Calculated net spin moment per atom and mean nearest-neighbour distance for a set of sheets that contain bromine

For 18 sheets that contain bromine, the net spin moment per atom and mean nearest-neighbour distance listed in the table are results of calculations carried out with Quantum ESPRESSO 7.5 at the PBEsol level.

| crystal | net moment per atom (μB) | mean nearest-neighbour distance (Å) |
|---|---|---|
| TiCoBr2O2 | 0.5 | 2.12 |
| TiNiBr2O2 | 0.3 | 2.13 |
| CrBrO | 1.0 | 2.13 |
| TiMnBr2O2 | 0.8 | 2.16 |
| Cr2Br3Cl3 | 0.8 | 2.38 |
| TiCrBr2Cl4 | 0.5 | 2.39 |
| CrBr2Cl | 0.8 | 2.40 |
| TiCrBr5Cl | 0.5 | 2.45 |
| CoPtBr4 | 0.5 | 2.50 |
| VBr3 | 0.5 | 2.50 |
| TiCrBr6 | 0.5 | 2.51 |
| NbVAs2Br2 | 0.2 | 2.51 |
| TaNbV2As4Br4 | 0.2 | 2.52 |
| TaVAs2Br2 | 0.2 | 2.52 |
| TiBr3 | 0.2 | 2.53 |
| CoBr2 | 1.0 | 2.53 |
| MnCoBr4 | 1.3 | 2.57 |
| FeBr2 | 1.3 | 2.57 |

The net spin moments per atom do not follow the mean nearest-neighbour distances in any recognisable way across these crystals. Although the mean nearest-neighbour distances of TaVAs2Br2 (2.52 Å) and CoBr2 (2.53 Å) are almost equal, their net spin moments per atom differ markedly, at 0.2 μB and 1.0 μB.